## Calculated mean nearest-neighbour distance, lattice parameter b and band gap of crystals of space group Cmm2 that contain selenium

The table lists the mean nearest-neighbour distance, lattice parameter b and band gap of 7 crystals of space group Cmm2 that contain selenium, all calculated with r2SCAN in VASP.

| crystal | mean nearest-neighbour distance (Å) | b (Å) | band gap (eV) |
|---|---|---|---|
| CdHg3Te2Se2 | 2.723 | 9.030 | 0.00 |
| Hf2TiNbSe8 | 2.538 | 8.983 | 0.00 |
| Ti2VWSe8 | 2.489 | 8.713 | 0.00 |
| HfTiV2Se8 | 2.501 | 8.657 | 0.00 |
| MgZn2CdTe2Se2 | 2.572 | 8.628 | 1.44 |
| Zn2BeCdTe2Se2 | 2.441 | 8.390 | 1.67 |
| Mg3ZnSe2S2 | 2.430 | 8.122 | 3.01 |

Of the crystals in the table, CdHg3Te2Se2 had the largest lattice parameter b, at 9.030 Å, and Mg3ZnSe2S2 the smallest, at 8.122 Å. Where the lattice parameter b was larger, the band gap was usually smaller. Averaged over the 3 crystals that contain zinc, the lattice parameter b was 8.380 Å. For the rest it was 8.846 Å. Although HfTiV2Se8 and MgZn2CdTe2Se2 were almost equal in lattice parameter b (8.657 Å and 8.628 Å), their band gap was not: 0.00 eV for HfTiV2Se8 and 1.44 eV for MgZn2CdTe2Se2.

Some of these crystals exist only on paper, and calculations of this kind could not show whether all of them can be made.